**Results for crystals that contain niobium: density and effective electron mass**

Below are density and effective electron mass for 9 crystals that contain niobium, as obtained from calculations with r2SCAN in VASP. Unlike the other columns, the mean atomic mass does not come from the calculations but from the formula. Some of these crystals exist only on paper, and calculations of this kind cannot show whether all of them can be made.

<table>
<tr><th>crystal</th><th>structure</th><th>mean atomic mass (u)</th><th>density (g/cm³)</th><th>electron mass (mₑ)</th></tr>
<tr><td>Ta3NbN4O4</td><td>Cm</td><td>63</td><td>7.74</td><td>1.442</td></tr>
<tr><td>Li2TaNbO6</td><td>Pmm2</td><td>38</td><td>5.17</td><td>0.590</td></tr>
<tr><td>TaNb2SbO10</td><td>Pm</td><td>46</td><td>5.56</td><td>0.687</td></tr>
<tr><td>KLiNb2O6</td><td>R3</td><td>33</td><td>4.35</td><td>1.075</td></tr>
<tr><td>Ba2SrNb2O8</td><td>R-3m</td><td>52</td><td>5.08</td><td>0.446</td></tr>
<tr><td>TaNbIn2O8</td><td>P2</td><td>53</td><td>7.20</td><td>1.245</td></tr>
<tr><td>TaNbAs2O10</td><td>Pm</td><td>42</td><td>6.09</td><td>0.407</td></tr>
<tr><td>NbVO5</td><td>P2/m</td><td>32</td><td>3.50</td><td>1.429</td></tr>
<tr><td>CsKNb2O6</td><td>P4/mmm</td><td>45</td><td>5.63</td><td>0.417</td></tr>
</table>

Ta3NbN4O4 has the highest density, at 7.74 g/cm³. NbVO5 has the lowest, at 3.50 g/cm³. The data show a tendency for mean atomic mass to increase with density: entries with a higher density mostly have a higher mean atomic mass. Compared with Ba2SrNb2O8, TaNbAs2O10 has a higher density (6.09 g/cm³ against 5.08 g/cm³) but a lower mean atomic mass (42 u against 52 u), contrary to the tendency. Density is mean atomic mass over volume per atom. For Ba2SrNb2O8 the volume per atom is 16.99 Å³, for TaNbAs2O10 it is 11.36 Å³. That gap is large enough that Ba2SrNb2O8 is less dense despite its heavier atoms. Li2TaNbO6 and Ba2SrNb2O8 have nearly the same density (5.17 g/cm³ and 5.08 g/cm³) but clearly different mean atomic masses (38 u and 52 u). Mean density: 6.35 g/cm³ for the 5 crystals that contain tantalum, 4.64 g/cm³ for the remaining ones.